Calculations with SevenNet-0, run in SevenNet 0.13.0, supply the mean nearest-neighbour distance, maximum zone-centre phonon frequency without LO shift and minimum optical phonon frequency of the 13 crystals of space group P3m1 in the table.

| crystal | mean nearest-neighbour distance (Å) | max. phonon at Γ, no LO shift (cm⁻¹) | min. optical phonon at Γ (cm⁻¹) |
|---|---|---|---|
| InBPN | 1.8141 | 780.1 | 113.81 |
| EuZn2AsP | 2.6074 | 245.1 | 65.97 |
| ZnCdSeS | 2.4447 | 261.2 | 47.83 |
| MnCdSe2 | 2.5858 | 208.9 | 45.12 |
| ScAgS2 | 2.5327 | 315.3 | 42.00 |
| Ba2TeO | 2.8218 | 279.1 | 30.87 |
| Co3Pd4Sn4 | 2.6063 | 210.0 | 28.90 |
| GeSnCO | 2.1244 | 514.5 | 28.55 |
| SiGe11 | 2.4707 | 310.1 | 27.20 |
| Hg2TeSe | 2.7540 | 143.9 | 17.81 |
| MgZnNF | 1.9563 | 650.8 | -63.02 |
| Zr3CrMo2N6 | 2.1937 | 632.7 | -95.71 |
| SrLiLaNb3O9 | 2.1402 | 693.0 | -133.54 |

The maximum zone-centre phonon frequency without LO shift and the mean nearest-neighbour distance mostly move in opposite directions in this table. One exception involves Ba2TeO and MnCdSe2. Although Ba2TeO has the higher maximum zone-centre phonon frequency without LO shift, with 279.1 cm⁻¹ against 208.9 cm⁻¹, its mean nearest-neighbour distance of 2.8218 Å is larger than that of MnCdSe2, 2.5858 Å. Ba2TeO has the largest mean nearest-neighbour distance in the table, 2.8218 Å, and InBPN the smallest, 1.8141 Å.

Whenever the table gives a negative phonon frequency, it represents an imaginary one, and the corresponding structure is not stable in this form.